For this exercise, 10 crystals that contain tin were calculated with vdW-DF-cx in SIESTA 5.4.2, and the table gives their minimum direct gap, volume per atom and density. Unlike the other columns, the mean atomic mass comes straight from the formula and not from the calculations.

```
crystal	minimum direct gap (eV)	mean atomic mass (u)	volume per atom (Å³)	density (g/cm³)
GeSnSb4Te8 (C2/m)	0.1	121.4	31.89	6.319
Cu2ZnSnS4 (I-4)	0.2	54.9	19.92	4.578
Ge2SnTe3 (Immm)	0.2	107.8	28.64	6.250
PtSnSe3S (Pm)	0.5	97.1	22.78	7.079
GeSnS2 (Cmc2_1)	0.7	63.9	22.74	4.663
ZnSnP2 (I-42d)	0.8	61.5	23.13	4.416
BaSn3O4 (Cm)	0.8	69.7	17.94	6.449
SnBN2Cl (I-4m2)	0.9	38.6	13.81	4.640
SnO (Pbcm)	1.9	67.4	17.78	6.291
Rb2SnCl6 (Fm-3m)	2.0	55.8	28.65	3.235
```

In this set, no crystal has a density above that of PtSnSe3S (7.079 g/cm³), and none has one below that of Rb2SnCl6 (3.235 g/cm³). If we order the crystals by mean atomic mass, the density mostly increases along the list as well. Not every pair follows this. Although GeSnSb4Te8 has a higher mean atomic mass than PtSnSe3S (121.4 u against 97.1 u), its density is lower (6.319 g/cm³ against 7.079 g/cm³). Although the atoms of GeSnSb4Te8 are heavier, it is the less dense of the two. The reason is that they take up more room: 31.89 Å³ per atom against 22.78 Å³ for PtSnSe3S. The trend also fails for Ge2SnTe3 and BaSn3O4: Ge2SnTe3 has the higher mean atomic mass of the two (107.8 u against 69.7 u), but its density is lower, 6.250 g/cm³ compared with 6.449 g/cm³ for BaSn3O4. The lower density of Ge2SnTe3 comes from its volume per atom of 28.64 Å³, against 17.94 Å³ for BaSn3O4. This holds even though its atoms are heavier on average.